Transverse speed of sound and maximum zone-centre phonon frequency without LO shift of crystals of space group Cm

This table gives calculated transverse speed of sound and maximum zone-centre phonon frequency without LO shift for 11 crystals of space group Cm. The calculations used PET-OMat-S and were run in UPET 0.3.1.

```
crystal      transverse speed of sound (km/s)  max. phonon at Γ, no LO shift (cm⁻¹)
Mg2ZnHg2Te5                             1.576                                 250.0
TaCo3Cu2                                2.401                                 270.6
SiGe3Sn2                                2.628                                 357.1
Hf6CoNi3Si6                             2.902                                 404.1
Al2GaIn2P5                              3.310                                 422.8
Al5InP6                                 3.961                                 437.1
Si9Sn                                   4.279                                 494.3
MnFe2CoB2                               4.029                                 560.0
W5Mo3N8                                 3.786                                 651.2
Al2GaIn3N6                              3.716                                 683.3
Si3Ge3Sn2C2                             3.228                                 704.4
```

As a rule, a higher maximum zone-centre phonon frequency without LO shift comes with a higher transverse speed of sound here, with some exceptions. Si3Ge3Sn2C2 and Al5InP6 go against this. Si3Ge3Sn2C2 has the higher maximum zone-centre phonon frequency without LO shift (704.4 cm⁻¹ against 437.1 cm⁻¹), yet its transverse speed of sound is lower (3.228 km/s against 3.961 km/s). Al2GaIn3N6 and Si9Sn break the pattern too. With 683.3 cm⁻¹, Al2GaIn3N6 has the higher maximum zone-centre phonon frequency without LO shift of the two, while Si9Sn has 494.3 cm⁻¹. Even so, Al2GaIn3N6 has the lower transverse speed of sound: 3.716 km/s, compared with 4.279 km/s for Si9Sn. Si9Sn has the highest transverse speed of sound in the table, at 4.279 km/s. Mg2ZnHg2Te5 has the lowest transverse speed of sound, at 1.576 km/s.